**Computed longitudinal speed of sound, transverse speed of sound and volume per atom across crystals that contain nitrogen**

The table below lists the longitudinal speed of sound, transverse speed of sound and volume per atom of 14 crystals that contain nitrogen. All values were calculated with GFN1-xTB in tblite.

```
crystal    structure  longitudinal speed of sound (km/s)  transverse speed of sound (km/s)  volume per atom (Å³)
B4PN3          P-43m                               13.70                               8.6                 7.383
AlB4N5           R3m                               13.07                               7.9                 6.935
B5P4N             Cm                               11.14                               6.9                10.619
B4P3N             Cm                               11.15                               6.8                10.433
TiSi5N8        F-43m                               10.05                               5.9                 9.072
ZrSi5N8        F-43m                                9.05                               4.8                 9.638
Ti4CN3         Pm-3m                                8.59                               4.6                 9.373
HfTi3C2N2       Pmmm                                6.99                               4.0                10.035
Si5PbN8           Pm                                7.19                               3.8                12.345
V4CN3          Pm-3m                                6.87                               3.7                 8.431
Al4Ga4P7N         Cm                                6.24                               3.5                20.765
AlB4AsN4          Cm                                5.54                               3.3                12.445
Al2In3P4N        R3m                                5.09                               2.6                22.599
In4As2PN         I-4                                3.88                               1.8                24.193
```

- Of all entries, In4As2PN has the largest volume per atom (24.193 Å³) and AlB4N5 has the smallest volume per atom (6.935 Å³).
- The transverse speed of sound mostly runs against the volume per atom. Crystals whose volume per atom is larger generally show a lower transverse speed of sound.
- A case that breaks the pattern is B5P4N. Its volume per atom of 10.619 Å³ is larger than the 8.431 Å³ of V4CN3, and yet its transverse speed of sound, at 6.9 km/s, is higher than the 3.7 km/s of V4CN3.
- The same kind of exception appears for B4P3N and Ti4CN3. The volume per atom of B4P3N is larger (10.433 Å³ against 9.373 Å³ for Ti4CN3), and still its transverse speed of sound is higher, with 6.8 km/s compared with 4.6 km/s.
- A mean volume per atom of 15.999 Å³ is found for the 6 crystals that contain phosphorus, against 9.784 Å³ for the remaining ones.